## Density of states near the Fermi level, surface energy and work function of films with (101) faces: calculated values

The table lists the density of states near the Fermi level, surface energy and work function of 9 films with (101) faces, as calculated at the r2SCAN level with VASP.

| crystal | crystal structure | film | DOS within 0.2 eV of the Fermi level (states/eV per atom) | surface energy (J/m²) | work function (eV) |
|---|---|---|---|---|---|
| V8Au(101) | I4/mmm | 11.6 Å | 1.168 | 2.7 | 3.74 |
| Zr2Ni(101) | I4/mcm | 10.0 Å | 1.048 | 1.9 | 3.51 |
| Nb4Sn3(101) | I4/mmm | 10.6 Å | 0.695 | 1.8 | 3.67 |
| BaCu2As2(101) | I4/mmm | 11.8 Å | 0.461 | 0.7 | 4.49 |
| RhPb2(101) | I4/mcm | 8.8 Å | 0.544 | 0.6 | 4.04 |
| La2BiTe(101) | I4_1/amd | 11.6 Å | 0.432 | 0.8 | 3.20 |
| VMo4Si2Ge(101) | I4/mcm | 6.5 Å | 0.704 | 2.2 | 4.29 |
| CuO(101) | P4_2/mmc | 12.6 Å | 0.583 | 0.8 | 5.48 |
| BaIr2B2(101) | I4/mmm | 3.7 Å | 0.474 | 1.5 | 4.29 |

Where the surface energy is higher, the density of states near the Fermi level is mostly higher too. La2BiTe(101) goes against this: its surface energy is higher than that of RhPb2(101) (0.8 J/m² against 0.6 J/m²), yet its density of states near the Fermi level is lower (0.432 states/eV per atom against 0.544 states/eV per atom). The extremes of the surface energy are given by V8Au(101) with 2.7 J/m² at the upper end and by RhPb2(101) with 0.6 J/m² at the lower end.